# Computed density and volume per atom in crystals of space group Cmmm

The table lists the density and volume per atom of 9 crystals of space group Cmmm, calculated with PBE in the unnamed code.

| crystal | density (g/cm³) | volume per atom (Å³) |
|---|---|---|
| Na3TiPb | 2.9 | 36.9 |
| Sc2GeTe5 | 5.0 | 33.3 |
| In4Sb | 6.3 | 30.8 |
| Hf3Br2 | 7.7 | 30.0 |
| Hf5PbO2 | 9.1 | 26.0 |
| Ge5Sn | 6.4 | 20.9 |
| Nb2Si2O | 6.1 | 14.1 |
| Cr | 7.0 | 12.3 |
| Be2B3 | 2.2 | 7.7 |

There is no obvious connection here between the density and the volume per atom. To obtain the density, the mean atomic mass is divided by the volume per atom. For masses in u and volumes in Å³, the result is multiplied by 1.6605 to express it in g/cm³. The density ranges from 2.2 g/cm³ for Be2B3 to 9.1 g/cm³ for Hf5PbO2.